# Crystals of three elements compared by volume per atom and minimum direct gap

This entry collects calculated values of the volume per atom and minimum direct gap for 14 crystals of three elements. All calculations were carried out in VASP at the OFR2 level.

```
crystal                    volume per atom (Å³)  minimum direct gap (eV)
MgCN2 (R-3m)                             10.744                    4.704
SrTiO3 (cubic perovskite)                11.854                    2.330
KMgF3 (cubic perovskite)                 12.445                    7.793
CdCN2 (R-3m)                             13.166                    2.294
SrCN2 (R-3m)                             16.941                    4.113
Zn6SeS5 (P3m1)                           19.784                    1.791
ScAgS2 (P3m1)                            20.375                    2.047
ZrAlAu (half-Heusler)                    20.406                    0.638
AlAgS2 (I-42d)                           20.818                    2.067
Al3InP4 (Amm2)                           21.542                    1.569
AlAgSe2 (P6_3/mmc)                       22.781                    1.260
CsNa2P (Heusler)                         26.317                    1.309
Al3GaSb4 (R3m)                           28.874                    0.799
CsNa2Sb (Heusler)                        31.438                    1.254
```

- With 7.793 eV, KMgF3 shows the largest minimum direct gap of the set, while ZrAlAu, with 0.638 eV, shows the smallest.
- In general, a larger minimum direct gap goes together with a smaller volume per atom in this set, although the relation is not strict.
- One departure from this pattern concerns CsNa2P and ZrAlAu. The minimum direct gap of CsNa2P is larger (1.309 eV against 0.638 eV), while its volume per atom is larger (26.317 Å³ against 20.406 Å³).
- Of the crystals listed, 5 contain aluminium. Their minimum direct gap averages 1.267 eV, while the remaining crystals average 3.071 eV.
- AlAgSe2 and CsNa2Sb have nearly the same minimum direct gap, 1.260 eV and 1.254 eV, yet differ clearly in volume per atom, with 22.781 Å³ against 31.438 Å³.